# Crystals of four elements compared by estimated Vickers hardness, formation energy and longitudinal speed of sound

This table covers 9 crystals of four elements. Its columns give the estimated Vickers hardness, formation energy and longitudinal speed of sound, computed with PET-OMAD-S using UPET.

```
crystal      structure  estimated Vickers hardness (GPa)  formation energy (eV/atom)  longitudinal speed of sound (km/s)
Si5Ge4Sn3C4       P3m1                              7.12                      0.4578                                 5.7
AlIn3Sb3P         P3m1                              3.33                     -0.0797                                 3.9
Ga5InAs4N2          Pm                              6.55                     -0.1513                                 5.0
Ga3AsPN           Imm2                              7.22                     -0.2311                                 5.5
Ga4SbAs2P         Pmm2                              5.38                     -0.2681                                 4.6
Al6Sb3AsP2        Pmm2                              4.82                     -0.2746                                 5.3
AlGa7As5P3          Cm                              5.94                     -0.3539                                 5.1
AlGa4As2P3          Cm                              6.27                     -0.3917                                 5.5
AlGa2BN4            Cm                              9.99                     -0.7884                                 7.7
```

AlGa2BN4 has the highest longitudinal speed of sound here, 7.7 km/s. AlIn3Sb3P has the lowest, 3.9 km/s. Now compare the estimated Vickers hardness with the longitudinal speed of sound. Crystals whose estimated Vickers hardness is higher mostly have a higher longitudinal speed of sound too. This is a tendency, not a strict rule. Compare Ga5InAs4N2 with Al6Sb3AsP2. The estimated Vickers hardness is 6.55 GPa for Ga5InAs4N2 and 4.82 GPa for Al6Sb3AsP2. The longitudinal speed of sound is 5.0 km/s for Ga5InAs4N2 and 5.3 km/s for Al6Sb3AsP2. So here the trend breaks, since the longitudinal speed of sound of Ga5InAs4N2 is lower. Look at the 3 crystals that contain antimony. On average their longitudinal speed of sound is 4.6 km/s. For the rest it is 5.8 km/s.